Results for crystals of space group R3m: volume per atom, band gap and density

Calculations with PBE+D3(BJ) in SIESTA were carried out for 17 crystals of space group R3m, and the resulting volume per atom, band gap and density are collected below.

| crystal | volume per atom (Å³) | band gap (eV) | density (g/cm³) |
|---|---|---|---|
| MgZnAl3GaO8 | 9.90 | 3.892 | 4.41 |
| ZnSiN2 | 10.55 | 0.744 | 4.78 |
| AlAgS2 | 18.29 | 1.662 | 4.51 |
| AgGaS2 | 19.07 | 0.696 | 5.26 |
| InBAsP | 19.60 | 0.208 | 4.90 |
| ZnS | 19.83 | 2.401 | 4.08 |
| Ga4BAs5 | 21.55 | 0.000 | 5.12 |
| In2NCl | 22.48 | 0.711 | 5.15 |
| MgS | 22.75 | 3.491 | 2.06 |
| Ga4InAs5 | 24.58 | 0.000 | 5.19 |
| GaIn3P4 | 24.68 | 0.524 | 4.52 |
| Mg2PCl | 24.96 | 0.346 | 1.91 |
| GaIn3As4 | 27.71 | 0.000 | 5.35 |
| Al2In3Sb2As3 | 29.11 | 0.000 | 4.94 |
| GaAlSb2 | 29.29 | 0.408 | 4.82 |
| Al2In3Bi2As3 | 30.26 | 0.000 | 5.71 |
| In5BiSb4 | 36.01 | 0.000 | 5.86 |

The largest volume per atom in the table is found for In5BiSb4 (36.01 Å³), the smallest for MgZnAl3GaO8 (9.90 Å³). On the whole, the band gap is smaller where the volume per atom is larger, although the tendency is not strict. An exception is seen for GaAlSb2 and Ga4BAs5: GaAlSb2 has the larger volume per atom of the two (29.29 Å³ against 21.55 Å³), yet its band gap is larger (0.408 eV against 0.000 eV). A further exception is found for MgS and AgGaS2: MgS has the larger volume per atom (22.75 Å³ against 19.07 Å³), yet its band gap is larger (3.491 eV against 0.696 eV). In2NCl and MgS have nearly the same volume per atom (22.48 Å³ and 22.75 Å³) but clearly different values of the band gap (0.711 eV and 3.491 eV). The 3 crystals that contain zinc have a mean volume per atom of 13.43 Å³, the others one of 25.02 Å³. These results do not show that every crystal listed can be made. Some of them exist only on paper.